### Results for films that contain potassium: band gap, surface energy, electron affinity and mean nearest-neighbour distance

The table lists the band gap, surface energy, electron affinity and mean nearest-neighbour distance of 14 films that contain potassium, calculated with r2SCAN in the unnamed code.

```
crystal	crystal structure	film	band gap (eV)	surface energy (J/m²)	electron affinity (eV)	mean nearest-neighbour distance (Å)
KLaHf2O6(100)	I-42m	5.7 Å	4.176	1.1	1.3	2.10
KLaTiO4(100)	P4/nmm	5.7 Å	2.763	1.0	1.7	2.09
KSbO3(10-11)	R-3	9.1 Å	3.176	0.7	1.7	2.08
KCaCO3F(11-20)	P-6m2	7.7 Å	4.568	0.5	1.4	1.77
KBiS2(10-10)	R-3m	7.2 Å	0.322	0.5	4.2	2.68
KSrCO3F(11-20)	P-6m2	5.2 Å	4.234	0.5	1.3	1.83
K2PtC2(11-20)	P-3m1	7.6 Å	0.471	0.5	2.1	2.03
K2O(110)	antifluorite	11.2 Å	1.420	0.4	1.1	2.68
K2ZnCdBi2(11-20)	P-6m2	4.8 Å	1.271	0.4	2.4	2.89
K4ZnP2(11-20)	R-3m	13.9 Å	0.804	0.3	2.0	2.78
KAuS(100)	Cmcm	12.5 Å	2.409	0.2	2.2	2.61
KNa2SbS4(001)	I-42m	11.7 Å	2.737	0.2	3.7	2.59
KBrO3(11-20)	R3m	5.9 Å	5.083	0.2	1.8	1.87
KAgSb2S4(100)	C2	17.1 Å	1.516	0.1	3.6	2.53
```

- Most crystals with a larger mean nearest-neighbour distance show a smaller band gap, although the pattern is not strict.
- The tendency does not hold for KAuS(100) and K2PtC2(11-20). With 2.61 Å against 2.03 Å, KAuS(100) leads in mean nearest-neighbour distance, while its band gap of 2.409 eV is larger than the 0.471 eV of K2PtC2(11-20).
- A further exception is K2ZnCdBi2(11-20), which has a larger mean nearest-neighbour distance than KBiS2(10-10) (2.89 Å against 2.68 Å) but a larger band gap (1.271 eV against 0.322 eV).
- Of all entries, KBrO3(11-20) has the largest band gap, 5.083 eV, and KBiS2(10-10) the smallest, 0.322 eV.
- For the 7 crystals that contain oxygen, the mean band gap comes to 3.631 eV. The remaining crystals average 1.361 eV.